Below are the change in volume per atom and gap between filled and empty levels of 8 point defects in crystals that contain carbon, all computed with r2SCAN+D4 using the unnamed code.

| crystal | crystal structure | defect | change in volume (%) | gap between filled and empty levels (eV) |
|---|---|---|---|---|
| CaC2 | C2/m | N-doped, cell of 24 atoms | −1.455 | 0.00 |
| CdCN2 | R-3m | 6.25% Ga | −1.349 | 0.00 |
| ZnCN2 | I-42d | Ga-doped, cell of 48 atoms | −0.675 | 0.94 |
| CuBC4N4 | P-43m | Ga-doped, cell of 40 atoms | −0.620 | 0.00 |
| SiC | C2/m | P-doped, cell of 72 atoms | −0.434 | 0.00 |
| B3PC6N2 | P1 | O-doped, cell of 48 atoms | 0.990 | 0.82 |
| Si2CO6 | C2 | N-doped, cell of 54 atoms | 1.272 | 1.75 |
| LiC2O2 | C2/m | P-doped, cell of 50 atoms | 3.339 | 1.16 |

In most cases, a crystal with a larger change in volume per atom also has a larger gap between filled and empty levels. One exception is P-doped SiC compared with Ga-doped ZnCN2: a larger change in volume per atom (−0.434 % against −0.675 %), but a smaller gap between filled and empty levels (0.00 eV against 0.94 eV).